The maximum atomic spin moment and degree of spin polarisation near the Fermi level of the 6 crystals that contain cobalt in the following table are calculated values, obtained with LDA as implemented in SIESTA. Each structure entered these calculations after a prior relaxation with PBE. The mean atomic mass listed in the table is not a result of the calculations but follows directly from the chemical formula.

```
crystal     structure  mean atomic mass (u)  max. spin moment of an atom (μB)  degree of spin polarisation (%)
Fe2Co2Pt3        I4mm                   116                             2.832                            53.03
Co2PdPtGe2      P-6m2                    94                             1.027                            45.28
Fe3Co2Pd5        C2/m                    82                             2.952                            71.67
BaCo2As2       I4/mmm                    81                             0.373                            15.88
Fe4Co3Pd         Cmmm                    63                             2.780                            72.58
CoCu            P-3m1                    61                             1.548                            45.55
```

Among the entries, Fe3Co2Pd5 has the largest maximum atomic spin moment at 2.952 μB, while BaCo2As2 has the smallest, at 0.373 μB. The maximum atomic spin moment and the degree of spin polarisation near the Fermi level tend to rise together: where the maximum atomic spin moment is larger, the degree of spin polarisation near the Fermi level is mostly higher too.

The tendency does not hold for every pair. Fe2Co2Pt3 has the larger maximum atomic spin moment (2.832 μB against 2.780 μB for Fe4Co3Pd), yet its degree of spin polarisation near the Fermi level of 53.03 % is lower than that of Fe4Co3Pd, at 72.58 %. The 3 crystals that contain iron have a mean maximum atomic spin moment of 2.855 μB, while the remaining ones average 0.983 μB.